Crystals of space group P-3m1: maximum atomic spin moment, mean nearest-neighbour distance and formation energy

For 11 crystals of space group P-3m1 we calculated the maximum atomic spin moment, mean nearest-neighbour distance and formation energy with PBE, using Quantum ESPRESSO. The results are collected in the table below. It should be borne in mind that the mean atomic mass is determined by the formula and not by the calculations.

| crystal | max. spin moment of an atom (μB) | mean atomic mass (u) | mean nearest-neighbour distance (Å) | formation energy (eV/atom) |
|---|---|---|---|---|
| K2MnAuCl6 | 3.9 | 54.28 | 2.67 | −1.176 |
| Cs2CrAgCl6 | 2.7 | 63.84 | 2.68 | −1.432 |
| BaSrMn2O6 | 2.4 | 43.08 | 2.09 | −2.250 |
| AlCoIr2 | 1.9 | 117.59 | 2.60 | −0.278 |
| Cs2MnAuCl6 | 4.0 | 73.04 | 2.76 | −1.241 |
| Cu2Ru3 | 0.7 | 86.06 | 2.44 | 0.798 |
| MnPtSe2 | 3.7 | 101.99 | 2.66 | −0.193 |
| FeCo3 | 2.5 | 58.16 | 2.47 | 0.045 |
| Co3Ni2Cu | 1.8 | 59.62 | 2.48 | 0.014 |
| AlFe2Co3 | 2.8 | 52.58 | 2.46 | −0.244 |
| MnCoTe2 | 3.7 | 92.27 | 2.71 | −0.024 |

Of the crystals considered, Cs2MnAuCl6 has the largest mean nearest-neighbour distance, at 2.76 Å, whereas BaSrMn2O6, at 2.09 Å, has the smallest. A larger maximum atomic spin moment is, on the whole, accompanied by a larger mean nearest-neighbour distance. This tendency is not without exceptions. AlFe2Co3 has a larger maximum atomic spin moment than AlCoIr2 (2.8 μB against 1.9 μB), yet its mean nearest-neighbour distance is smaller (2.46 Å against 2.60 Å).